### Table of isotopically pure lattice thermal conductivity at 300 K and Young's modulus for crystals of space group Imm2

The table below lists 10 crystals of space group Imm2. For each crystal it gives the isotopically pure lattice thermal conductivity at 300 K and Young's modulus. All values were calculated with PET-MAD-S 1.6 in UPET.

| crystal | lattice thermal conductivity at 300 K, single isotopes (W/(m K)) | Young's modulus (GPa) |
|---|---|---|
| Al2Ga2InN5 | 86.2 | 259 |
| Al3P2N | 55.7 | 166 |
| Al3AsP2 | 53.0 | 113 |
| GaIn2P3 | 40.5 | 93 |
| Al2Ga2InAs5 | 19.8 | 92 |
| Al5Sb2As3 | 31.4 | 87 |
| Al3Sb2As | 35.4 | 80 |
| In5As4P | 21.5 | 65 |
| Cu2GeTe3 | 8.7 | 59 |
| In5Sb2As3 | 9.8 | 59 |

Take the 6 crystals that contain aluminium. Their Young's modulus averages 133 GPa. The other crystals average 69 GPa. Now compare the Young's modulus with the isotopically pure lattice thermal conductivity at 300 K. Crystals with a higher Young's modulus mostly have a higher isotopically pure lattice thermal conductivity at 300 K as well. This is a tendency, not a strict rule. Here is one exception. The Young's modulus of Al2Ga2InAs5 is 92 GPa, and that of Al3Sb2As is 80 GPa. So Al2Ga2InAs5 has the higher Young's modulus. But the isotopically pure lattice thermal conductivity at 300 K of Al2Ga2InAs5 is lower: 19.8 W/(m K), compared with 35.4 W/(m K) for Al3Sb2As.